Listed below are electron affinity, minimum direct gap and mean nearest-neighbour distance of 6 single layers. All values were calculated with PBE using GPAW 26.7.0.

```
crystal   electron affinity (eV)  minimum direct gap (eV)  mean nearest-neighbour distance (Å)
Al6Se5S                     3.87                    2.020                                2.437
CdSnCl4                     3.78                    3.407                                2.710
MgZnCl4                     3.44                    4.583                                2.496
ZnCd2Cl6                    3.95                    3.981                                2.562
MgI2                        2.80                    4.006                                2.948
Pb2TeSe                     3.43                    1.089                                2.917
```

A larger electron affinity tends to go with a smaller mean nearest-neighbour distance, with some exceptions. The tendency fails for CdSnCl4 and MgZnCl4: electron affinity 3.78 eV against 3.44 eV, mean nearest-neighbour distance 2.710 Å against 2.496 Å. The crystal with the larger electron affinity, CdSnCl4, has the larger mean nearest-neighbour distance.